For 16 crystals that contain cobalt, we calculated longitudinal speed of sound, Young's modulus and maximum zone-centre phonon frequency without LO shift with SevenNet-0, using SevenNet 0.13.0. The results are given in the following table.

| crystal | structure | longitudinal speed of sound (km/s) | Young's modulus (GPa) | max. phonon at Γ, no LO shift (cm⁻¹) |
|---|---|---|---|---|
| CoAg2GeSe4 | Pmn2_1 | 3.130 | 30.6 | 219 |
| Ti2CoNi2Si4 | P3m1 | 5.772 | 43.6 | 337 |
| VMnAlCo | F-43m | 5.591 | 72.9 | 288 |
| ZrMnAlCo | F-43m | 5.076 | 82.2 | 303 |
| Co3Cu3Sn2 | Pmm2 | 4.271 | 84.5 | 218 |
| AlCoNi | half-Heusler | 5.692 | 93.9 | 311 |
| MnCoAs4 | P2/m | 5.071 | 102.3 | 273 |
| Co3Ag5Ru2 | P-6m2 | 4.266 | 102.5 | 309 |
| MnCoNiPd | Pmm2 | 4.103 | 111.1 | 225 |
| InFe2Co4Ge | R-3m | 5.468 | 121.4 | 235 |
| Co4Cu | Cm | 4.977 | 132.6 | 254 |
| Fe2CoNi2Pt3 | Pmm2 | 4.001 | 135.5 | 198 |
| FeCo4Ni | P3m1 | 4.885 | 159.5 | 328 |
| Al3CoNiRu | P4mm | 6.483 | 160.0 | 356 |
| Co8Si3Ge5 | R3 | 5.529 | 161.0 | 376 |
| Co3Ni3Ru2 | P4mm | 5.574 | 170.5 | 249 |

Of all entries, CoAg2GeSe4 shows the lowest Young's modulus, 30.6 GPa, and Co3Ni3Ru2 the highest, 170.5 GPa. For these crystals, knowing the Young's modulus says little about the maximum zone-centre phonon frequency without LO shift. The mean Young's modulus is 102.4 GPa for the crystals outside the group of 3 that contain ruthenium, and 144.3 GPa within that group.